Here we look at 13 sulfur interstitials. For each one, the gap between filled and empty levels and defect formation energy were computed with PBE, using Quantum ESPRESSO 7.5, and the results are collected in the table.

| crystal | crystal structure | defect | gap between filled and empty levels (eV) | defect formation energy (eV) |
|---|---|---|---|---|
| Al4SiGeS10 | Pmn2_1 | S interstitial, cell of 33 atoms | 1.2 | 0.6 |
| LiTi2SbS6 | R3 | S interstitial, cell of 31 atoms | 0.3 | 1.0 |
| Hg2SeS | P3m1 | S interstitial, cell of 37 atoms | 0.0 | 1.0 |
| InPS4 | I-4 | S interstitial, cell of 31 atoms | 1.9 | 1.0 |
| Mg2SnPb3S6 | P3m1 | S interstitial, cell of 37 atoms | 0.1 | 1.1 |
| Sn4SeS7 | R3m | S interstitial, cell of 25 atoms | 0.4 | 1.2 |
| Mg2SeS | P-4m2 | S interstitial, cell of 33 atoms | 2.4 | 1.2 |
| Pb2SeS | R-3m | S interstitial, cell of 29 atoms | 0.2 | 1.3 |
| Cd5Se2S3 | R3m | S interstitial, cell of 31 atoms | 0.5 | 1.4 |
| KCrS2 | R-3m | S interstitial, cell of 29 atoms | 1.2 | 1.7 |
| Au2S | Pn-3m | S interstitial, cell of 25 atoms | 0.0 | 2.4 |
| CdS | wurtzite | S interstitial, −1.6% biaxial strain in the (0001) plane, cell of 37 atoms | 0.6 | 3.0 |
| MnSO4 | Cmcm | S interstitial, cell of 37 atoms | 1.4 | 3.2 |

Knowing the gap between filled and empty levels of a crystal in this table tells you little about its defect formation energy. For defect formation energy, the table runs from 0.6 eV for the S interstitial in Al4SiGeS10 up to 3.2 eV for the S interstitial in MnSO4.

The defect energies are for neutral defects, with atoms exchanged with the pure elements.